### Crystals of space group P-3m1: densities of states near the Fermi level

Calculated densities of states near the Fermi level are tabulated for 11 crystals of space group P-3m1. Calculations were done with r2SCAN+D3(BJ) in VASP. Mean atomic masses are taken from the formulas, not from the calculations.

| crystal | mean atomic mass (u) | DOS within 0.2 eV of the Fermi level (states/eV per atom) |
|---|---|---|
| YI | 108 | 1.45 |
| YCl | 62 | 1.36 |
| ReSeS | 99 | 0.74 |
| PbP | 119 | 0.53 |
| TiTaSe4 | 91 | 0.43 |
| ZrTaSe4 | 98 | 0.41 |
| HfTaSe4 | 113 | 0.39 |
| Hf2TiTe6 | 130 | 0.29 |
| ZrSnTe4 | 120 | 0.24 |
| Mg2CdBi2 | 116 | 0.20 |
| Sb2Te | 124 | 0.07 |

Of all entries, YI has the highest density of states near the Fermi level (1.45 states/eV per atom) and Sb2Te the lowest (0.07 states/eV per atom). A higher density of states near the Fermi level mostly goes with a lower mean atomic mass here. The trend is not followed by YI and TiTaSe4. The density of states near the Fermi level of YI is higher (1.45 states/eV per atom, against 0.43 states/eV per atom for TiTaSe4), while the mean atomic mass of YI, at 108 u, is higher than the 91 u of TiTaSe4. Averaged over the 3 crystals that contain tellurium, the density of states near the Fermi level is 0.20 states/eV per atom. Over the remaining crystals it is 0.69 states/eV per atom. The density of states near the Fermi level decreases at each step down the group: TiTaSe4 0.43 states/eV per atom, ZrTaSe4 0.41 states/eV per atom, HfTaSe4 0.39 states/eV per atom.